Below are the maximum shift of a host atom and outward shift of the neighbours of 8 point defects in crystals that contain nitrogen. All values come from calculations with PET-OMat-S+D3(BJ) in UPET.

```
crystal,crystal structure,defect,max. shift of a host atom (Å),mean outward shift of neighbours (Å)
ZnAl6SiN8,Pm,"N vacancy (site 5 of 6), cell of 31 atoms",0.1,-0.03
InAlN2,P3m1,"N vacancy (next to 3 Al and 1 In), cell of 35 atoms",0.4,0.06
GaAl3N4,P-43m,"N vacancy, cell of 31 atoms",0.1,-0.02
InN,wurtzite,"N vacancy, −1.5% biaxial strain in the (0001) plane, cell of 35 atoms",0.1,-0.10
ZnSiN2,R3m,"Zn vacancy, cell of 27 atoms",0.1,-0.05
Ga3AlN4,Cm,"Al vacancy (site 1 of 2), cell of 31 atoms",0.3,0.23
AlGa2N3,P3m1,"Al-on-Ga antisite (site 3 of 4), cell of 36 atoms",0.1,-0.05
Sc4In3N7,R-3m,"Sc vacancy (site 1 of 2), cell of 41 atoms",0.2,0.15
```

The outward shift of the neighbours mostly follows the maximum shift of a host atom: crystals with a larger maximum shift of a host atom generally show a larger outward shift of the neighbours. An exception can be seen in the N vacancy in InAlN2 and the Al vacancy in Ga3AlN4. With a maximum shift of a host atom of 0.4 Å against 0.3 Å, the N vacancy in InAlN2 has the larger maximum shift of a host atom, and still its outward shift of the neighbours is smaller: 0.06 Å against 0.23 Å for the Al vacancy in Ga3AlN4. With 0.23 Å, the outward shift of the neighbours of the Al vacancy in Ga3AlN4 is the largest in the table. The outward shift of the neighbours of the N vacancy in InN, -0.10 Å, is the smallest.